For 11 crystals of space group Im-3 I calculated the lattice parameter a and density with PET-OMat-S, using UPET, and collected the results below. No calculation is behind the mean atomic mass. It is read off the formula.

| crystal | a (Å) | density (g/cm³) | mean atomic mass (u) |
|---|---|---|---|
| LaOs4As12 | 8.64 | 9.26 | 105.8 |
| RhSb3 | 9.37 | 7.57 | 117.0 |
| SrFe4Sb12 | 9.20 | 7.55 | 104.2 |
| IrBi3 | 9.82 | 11.49 | 204.8 |
| BaFe4Sb12 | 9.23 | 7.69 | 107.2 |
| CeRu4P12 | 8.08 | 5.76 | 53.9 |
| NaNi4Sb12 | 9.29 | 7.13 | 101.1 |
| IrAs3 | 8.60 | 8.70 | 104.2 |
| WO3 | 7.71 | 6.71 | 58.0 |
| IrP3 | 8.07 | 7.19 | 71.3 |
| IrSb3 | 9.40 | 8.93 | 139.4 |

Crystals with a higher density mostly have a higher mean atomic mass as well, though not in every case. LaOs4As12 and RhSb3 go against this. LaOs4As12 has the higher density of the two (9.26 g/cm³ against 7.57 g/cm³), yet its mean atomic mass is lower: 105.8 u against 117.0 u. Density is mean atomic mass over volume per atom. For RhSb3 the atoms are heavier than for LaOs4As12, but the volume per atom is larger too, 25.688 Å³ against 18.978 Å³, and by enough to make RhSb3 the less dense of the two. The density runs from 5.76 g/cm³ for CeRu4P12 up to 11.49 g/cm³ for IrBi3.